The minimum optical phonon frequency and density shown here for 10 crystals of space group C2/m come from MACE-MPA-0+D3(BJ) calculations run in MACE. Unlike the other columns, the mean atomic mass comes directly from the formula.

```
crystal,min. optical phonon at Γ (cm⁻¹),mean atomic mass (u),density (g/cm³)
Bi4Se3S3,43,116.9,7.2
Bi2Sb2Te3S3,40,114.0,6.4
HfSn3S8,39,65.9,5.0
ZrSn3S8,31,58.7,4.4
AsS2,-75,46.3,3.5
CsLuS2O8,-68,41.7,3.8
Y2Sc2AlN5,-124,36.5,5.1
NaSc2AgO4,21,35.6,4.8
Si3CO8,-487,18.7,3.9
Mg2N2O7,-601,17.1,3.0
```

The table shows a tendency for a higher mean atomic mass to go along with a higher minimum optical phonon frequency. AsS2 and NaSc2AgO4 go against this tendency. The mean atomic mass of AsS2 is higher (46.3 u against 35.6 u), but its minimum optical phonon frequency is lower (−75 cm⁻¹ against 21 cm⁻¹). With 43 cm⁻¹, Bi4Se3S3 has the highest minimum optical phonon frequency listed, while Mg2N2O7 has the lowest at −601 cm⁻¹. In the phonon table, negative frequencies stand for imaginary ones, which indicates that the structure is not stable in this form.